### Band gap and lattice parameter a of crystals of space group P-31c

For 9 crystals of space group P-31c, the band gap and lattice parameter a were calculated with PBE, using VASP, and the results are collected in the following table.

| crystal | band gap (eV) | a (Å) |
|---|---|---|
| Au5HgSbO6 | 0.0 | 6.08 |
| CaLiInF6 | 5.4 | 5.37 |
| Ag5HgSbO6 | 0.0 | 6.02 |
| BaLiGaF6 | 6.2 | 5.33 |
| Li2MnF6 | 2.5 | 5.00 |
| Cu5HgSbO6 | 0.0 | 5.79 |
| SrLiAlF6 | 7.3 | 5.15 |
| K2TaNbO6 | 3.8 | 5.48 |
| CaLiAlF6 | 7.7 | 5.07 |

The lattice parameter a ranges from 5.00 Å for Li2MnF6 to 6.08 Å for Au5HgSbO6. As the band gap increases, the lattice parameter a mostly decreases. Not every pair follows this pattern. For BaLiGaF6 the band gap is 6.2 eV and for Li2MnF6 it is 2.5 eV, so BaLiGaF6 has the larger band gap, yet the lattice parameter a of BaLiGaF6, 5.33 Å, is larger than the 5.00 Å of Li2MnF6. Of the crystals in the table, 3 contain antimony. Their mean lattice parameter a is 5.96 Å, and that of the others 5.23 Å. The lattice parameter a increases at every step of the series Cu5HgSbO6 5.79 Å, Ag5HgSbO6 6.02 Å, Au5HgSbO6 6.08 Å, in which one element is replaced by the next one down its group.

Whether all of these crystals can actually be made is not shown by calculations of this kind, and some of them exist only on paper.